Table of calculated substitution energy and maximum atomic spin moment for bismuth-doped crystals

Calculations with PBE+D3(BJ) in GPAW 26.7.0 were carried out for 6 bismuth-doped crystals. The table gives the resulting substitution energy and maximum atomic spin moment.

| crystal | crystal structure | defect | substitution energy (eV) | max. spin moment of an atom (μB) |
|---|---|---|---|---|
| SbSeI | Pnma | Bi-doped, cell of 24 atoms | 1.41 | 0.10 |
| WSeS | P-6m2 | Bi-doped, cell of 36 atoms | 2.95 | 0.11 |
| VWSe2S2 | P-6m2 | Bi-doped, cell of 24 atoms | 1.44 | 0.18 |
| TiSnF8 | Cmmm | Bi-doped, cell of 40 atoms | 6.98 | 0.21 |
| MgZnCl4 | C2/m | Bi-doped, +1.6% biaxial strain in the (100) plane, cell of 36 atoms | 4.91 | 0.32 |
| VMoSe4 | P-6m2 | Bi-doped, cell of 24 atoms | 4.92 | 0.82 |

A larger maximum atomic spin moment mostly goes together with a higher substitution energy in this table. Not every pair follows the trend, however. Bi-doped VWSe2S2 has a larger maximum atomic spin moment than Bi-doped WSeS, with 0.18 μB compared with 0.11 μB, but its substitution energy of 1.44 eV is lower than the 2.95 eV of Bi-doped WSeS. Of the crystals in the table, Bi-doped TiSnF8 has the highest substitution energy at 6.98 eV, and Bi-doped SbSeI the lowest at 1.41 eV. The defects considered are neutral. Their energies are given relative to the pure elements, with which atoms are exchanged.